Listed are 9 crystals of three elements with their mean nearest-neighbour distance, elastic constant C33, elastic constant C13 and Poisson's ratio, as calculated with MACE-MPA-0 in MACE.

```
crystal            mean nearest-neighbour distance (Å)  C33 (GPa)  C13 (GPa)  Poisson's ratio
VAlCo2 (P4/mmm)                                 2.4867     219.82        170            0.379
Ta2MoN3 (P3)                                    2.0530     306.52        167            0.373
Sc2SeO2 (I4/mmm)                                2.2894     144.84         29            0.342
HoOs2Ge2 (I4/mmm)                               2.6179     226.11        131            0.331
In5Sb2As3 (I-4m2)                               2.7422      58.57         39            0.324
YAlO3 (R-3)                                     1.9861     286.63         95            0.320
Al4AsP3 (I-42m)                                 2.3891     128.92         77            0.302
Al2InSb3 (P3m1)                                 2.7084      88.22         27            0.299
Ge4Te3Se (R3m)                                  2.7368      29.72         22            0.294
```

Among these crystals the Poisson's ratio is highest for VAlCo2 (0.379) and lowest for Ge4Te3Se (0.294). Elastic constant C13 and Poisson's ratio tend to rise together, a higher elastic constant C13 mostly going with a higher Poisson's ratio. Although the elastic constant C13 of YAlO3 is higher than that of Sc2SeO2 (95 GPa against 29 GPa), its Poisson's ratio is lower (0.320 against 0.342).